## Crystals that contain oxygen: formation energy, Young's modulus, longitudinal speed of sound and effective hole mass

Unnamed-code calculations with r2SCAN gave the formation energy, Young's modulus, longitudinal speed of sound and effective hole mass of the 13 crystals that contain oxygen in the table.

```
crystal,structure,formation energy (eV/atom),Young's modulus (GPa),longitudinal speed of sound (km/s),hole mass (mₑ)
LiNbO3,R-3,-2.77,106.4,5.7,1.770
LaNbSi2O8,I-4m2,-3.02,180.9,7.6,1.297
Zn3CdO4,P-43m,-1.49,87.8,5.5,0.401
MgNb2O6,C2/m,-2.92,131.8,6.3,2.385
Lu2VAsO8,I-4m2,-2.92,166.2,6.0,5.653
GdY3Sc4O12,Pm,-3.85,229.3,7.4,1.015
LuGaO3,R3c,-2.92,195.8,5.5,4.302
W2MoO9,Cmmm,-2.16,294.9,7.8,1.880
LaLuAl2O6,P-3m1,-3.39,179.5,6.5,2.057
LaNbSiGeO8,I-4m2,-2.73,193.5,7.4,1.247
SnO2,rutile,-1.87,254.4,7.0,1.422
MgAlInO4,R3m,-2.67,193.7,7.5,2.549
Tl2CuAuO2,C2/m,-0.45,14.0,1.8,1.060
```

A higher longitudinal speed of sound generally goes with a higher Young's modulus here, though not in every case. The tendency fails for LaNbSi2O8 compared with SnO2. Its longitudinal speed of sound is higher (7.6 km/s against 7.0 km/s), but its Young's modulus is lower (180.9 GPa against 254.4 GPa). Of all entries, W2MoO9 reaches the highest Young's modulus, 294.9 GPa, while Tl2CuAuO2 has the lowest Young's modulus, 14.0 GPa. Whether each of these crystals can actually be made is not settled by such calculations, and some are purely hypothetical.